The table lists the linear thermal expansion coefficient at 300 K, shear modulus and entropy at 298 K of 7 crystals that contain selenium, calculated with PBEsol in Quantum ESPRESSO 7.5.

```
crystal  structure  linear thermal expansion at 300 K (×10⁻⁶/K)  shear modulus (GPa)  entropy at 298 K (J/(K·mol of atoms))
Ba5Se4S       Immm                                           13                 23.4                                     45
HfSiSe      P4/nmm                                            9                 84.2                                     29
Al2Se3        R-3c                                           10                 41.4                                     30
CaSe     rock salt                                           15                 35.1                                     35
Ba4Se3S      Pm-3m                                           14                 23.6                                     44
HfSe2       P2_1/c                                            8                 35.3                                     38
CaSe      P6_3/mmc                                           11                 11.4                                     36
```

Crystals with a higher shear modulus tend to have a lower entropy at 298 K. Compared with CaSe (P6_3/mmc), Ba4Se3S has a higher shear modulus (23.6 GPa against 11.4 GPa) but a higher entropy at 298 K (44 J/(K·mol of atoms) against 36 J/(K·mol of atoms)), contrary to the trend. Among these crystals, the shear modulus is highest for HfSiSe (84.2 GPa) and lowest for CaSe (P6_3/mmc) (11.4 GPa).